**Sheets that contain germanium: calculated minimum direct gap, ionisation energy and electron affinity**

The following table summarises minimum direct gap, ionisation energy and electron affinity for 8 sheets that contain germanium. The values were computed in PySCF at the LDA level. Structures relaxed previously with rev-vdW-DF2 were used for these calculations.

\begin{tabular}{lrrrr}
\hline
crystal & form & minimum direct gap (eV) & ionisation energy (eV) & electron affinity (eV) \\
\hline
Ge2Sb2S5 & 2 layers & 0.40 & 5.42 & 5.02 \\
Ge2Sb2Se5 & 2 layers & 0.22 & 5.08 & 4.86 \\
GeSnBi4Te8 & single layer & 0.98 & 5.19 & 4.53 \\
GeSnSb4Te8 & single layer & 0.78 & 4.96 & 4.43 \\
GeSe & 5 layers & 0.77 & 4.94 & 4.20 \\
GeI2 & 4 layers & 2.01 & 6.13 & 4.20 \\
GeSnO2 & single layer & 2.13 & 5.68 & 4.08 \\
Ge2SeS & single layer & 1.31 & 5.09 & 3.87 \\
\hline
\end{tabular}

- Crystals with a larger minimum direct gap tend to have a smaller electron affinity, though not without exceptions.
- The tendency does not hold for GeSnBi4Te8 compared with GeSe. With minimum direct gap values of 0.98 eV and 0.77 eV, their electron affinities are 4.53 eV and 4.20 eV, so the electron affinity of GeSnBi4Te8 is larger.
- If the table is divided, the 3 crystals that contain antimony give a mean minimum direct gap of 0.47 eV, and the others give 1.44 eV.
- The minimum direct gap is largest for GeSnO2, with 2.13 eV, and smallest for Ge2Sb2Se5, with 0.22 eV.